## Density of states near the Fermi level and work function of films with (10-11) faces

Here are 14 films with (10-11) faces, and for each one we've got the density of states near the Fermi level and work function, computed with r2SCAN using VASP. The geometries come from an earlier relaxation with PBEsol.

| crystal | crystal structure | film | DOS within 0.2 eV of the Fermi level (states/eV per atom) | work function (eV) |
|---|---|---|---|---|
| CrB2(10-11) | P6/mmm | 3.9 Å | 0.341 | 5.175 |
| PdIr(10-11) | R-3m | 7.1 Å | 1.269 | 5.065 |
| Hf5V2B14(10-11) | – | 15 Å, V at the surface | 0.200 | 4.823 |
| FeNi(10-11) | R-3m | 6.4 Å | 0.835 | 4.571 |
| Sn4As3(10-11) | R-3m | 10.6 Å | 0.369 | 4.565 |
| Zr2TaB6(10-11) | – | 13 Å, Ta at the surface | 0.151 | 4.524 |
| SnP3(10-11) | R-3m | 10.9 Å | 0.199 | 4.493 |
| AlCu4(10-11) | R-3m | 4.5 Å | 0.310 | 4.369 |
| ZrB2(10-11) | – | 13 Å, Zr at the surface | 0.202 | 4.103 |
| CaSi2(10-11) | R-3m | 19.4 Å | 0.309 | 3.947 |
| Ta2VN3(10-11) | P-62m | 9.6 Å | 0.360 | 3.801 |
| Y(10-11) | hcp | 13.6 Å | 1.994 | 3.211 |
| Ca2P(10-11) | R-3m | 3.5 Å | 0.678 | 2.953 |
| Ti3O2(10-11) | R-3c | 6.3 Å | 0.678 | 2.911 |

Y(10-11) has the highest density of states near the Fermi level here, 1.994 states/eV per atom. At the other end is Zr2TaB6(10-11), with 0.151 states/eV per atom. There's no obvious trend connecting work function with density of states near the Fermi level in these data.